Table entries give the minimum direct gap and formation energy for 11 crystals of space group Pm. These values come from PBE+D3(BJ) calculations carried out in VASP 6.6.1. Mean atomic masses are taken from the formula of each crystal.

| crystal | mean atomic mass (u) | minimum direct gap (eV) | formation energy (eV/atom) |
|---|---|---|---|
| BiSb3Te3Se3 | 119.4 | 0.179 | −0.24 |
| Bi3SbTe3S3 | 122.8 | 0.359 | −0.32 |
| In4Se3S | 91.0 | 0.380 | −0.50 |
| VInP2Br2 | 64.6 | 0.447 | −0.30 |
| ZrHf3Se3S5 | 85.3 | 0.488 | −1.56 |
| ZrHfSe2S2 | 82.0 | 0.621 | −1.51 |
| Hf2TiSnS8 | 65.0 | 0.623 | −1.29 |
| Ga8Se5S3 | 65.6 | 1.101 | −0.61 |
| WSeS | 98.3 | 1.158 | −0.75 |
| Ta2Re2Se3S5 | 94.3 | 1.244 | −0.87 |
| SbAsF6 | 38.8 | 4.976 | −2.23 |

A larger minimum direct gap usually goes together with a lower formation energy in this table. The tendency does not hold for WSeS and ZrHf3Se3S5. Of the two, WSeS has the larger minimum direct gap, at 1.158 eV compared with 0.488 eV. Its formation energy, however, is higher: −0.75 eV/atom compared with −1.56 eV/atom.